# Calculated longitudinal speed of sound and Poisson's ratio of crystals of space group Imm2

For 14 crystals of space group Imm2, the longitudinal speed of sound and Poisson's ratio were determined by calculation. The method was PET-MAD-S 1.6 and the code was UPET.

```
crystal	longitudinal speed of sound (km/s)	Poisson's ratio
Be4HgSe4S	5.00	0.26
ScAlGaN3	9.00	0.24
ZnHg2Te3	2.98	0.33
Al6BAs6P	6.13	0.24
Si3GeSn2	5.09	0.26
AlGa6InSb6As2	4.06	0.26
In5Sb3P2	3.89	0.30
Mg2Hg3Te4Se	3.01	0.36
Al2CuAg	4.95	0.32
Ga2InSb2As	4.00	0.26
Si2Ge3C	6.42	0.25
Hf2NbCN2	5.86	0.25
TaNb3N4	7.50	0.20
ZnAg3	3.64	0.34
```

The Poisson's ratio is highest for Mg2Hg3Te4Se, at 0.36, and lowest for TaNb3N4, at 0.20. A higher Poisson's ratio is, for the most part, accompanied by a lower longitudinal speed of sound. Comparing Al2CuAg with Ga2InSb2As illustrates a departure from the trend. With a Poisson's ratio of 0.32 against 0.26, Al2CuAg might be expected to follow the pattern, yet its longitudinal speed of sound of 4.95 km/s is higher than the 4.00 km/s found for Ga2InSb2As. The mean Poisson's ratio is 0.23 for the 3 crystals that contain nitrogen and 0.29 for all others.